Lattice parameter a, Fermi velocity and density of states near the Fermi level of crystals of the CsCl type that contain palladium, calculated values

For 7 crystals of the CsCl type that contain palladium, the lattice parameter a, Fermi velocity and density of states near the Fermi level listed here were obtained from calculations with r2SCAN, carried out in VASP. The mean atomic mass given in the table is determined by the composition alone and does not derive from the calculations.

| crystal | mean atomic mass (u) | a (Å) | mean Fermi velocity (×10⁵ m/s) | DOS within 0.2 eV of the Fermi level (states/eV per atom) |
|---|---|---|---|---|
| PdBi | 157.70 | 3.49 | 10.7 | 0.38 |
| ZrPd | 98.82 | 3.34 | 5.2 | 1.07 |
| TaPd | 143.69 | 3.21 | 4.0 | 1.25 |
| AuPd | 151.69 | 3.20 | 4.6 | 0.71 |
| PdPt | 150.75 | 3.12 | 5.4 | 1.08 |
| GaPd | 88.07 | 3.08 | 9.2 | 0.32 |
| PdSi | 67.25 | 3.04 | 9.6 | 0.31 |

The values of density of states near the Fermi level lie between 0.31 states/eV per atom, found for PdSi, and 1.25 states/eV per atom, found for TaPd. As a rule, the Fermi velocity and the density of states near the Fermi level move in opposite directions in this table, although individual crystals may depart from this. Compare PdPt and AuPd: the Fermi velocity is higher for PdPt (5.4 ×10⁵ m/s against 4.6 ×10⁵ m/s), whereas the density of states near the Fermi level of PdPt is higher (1.08 states/eV per atom against 0.71 states/eV per atom). This does not follow the tendency.